The following table presents calculated values of the minimum direct gap and effective electron mass for 9 crystals that contain lutetium. The calculations were performed in CP2K 2026.2 with PBE.

```
crystal,minimum direct gap (eV),electron mass (mₑ)
Lu4PClO4 (C2/m),0.562,0.344
LaLuO3 (cubic perovskite),1.388,0.507
Lu2Al3N5 (Immm),1.397,0.316
LuAsO4 (I4_1/amd),3.413,0.424
La2LuInO6 (R3),3.467,0.469
La2LuY3O9 (Cm),3.774,1.030
Lu2SiGeO7 (Pm),4.019,0.467
LaLuTa2O8 (P2),4.216,2.301
LaLuAl2O6 (Pmma),4.285,0.700
```

On the whole, the effective electron mass is larger where the minimum direct gap is larger. LuAsO4 departs from this tendency: its minimum direct gap is larger than that of LaLuO3 (3.413 eV against 1.388 eV), yet its effective electron mass is smaller (0.424 mₑ against 0.507 mₑ). Of the crystals in the table, LaLuAl2O6 has the largest minimum direct gap (4.285 eV) and Lu4PClO4 the smallest (0.562 eV).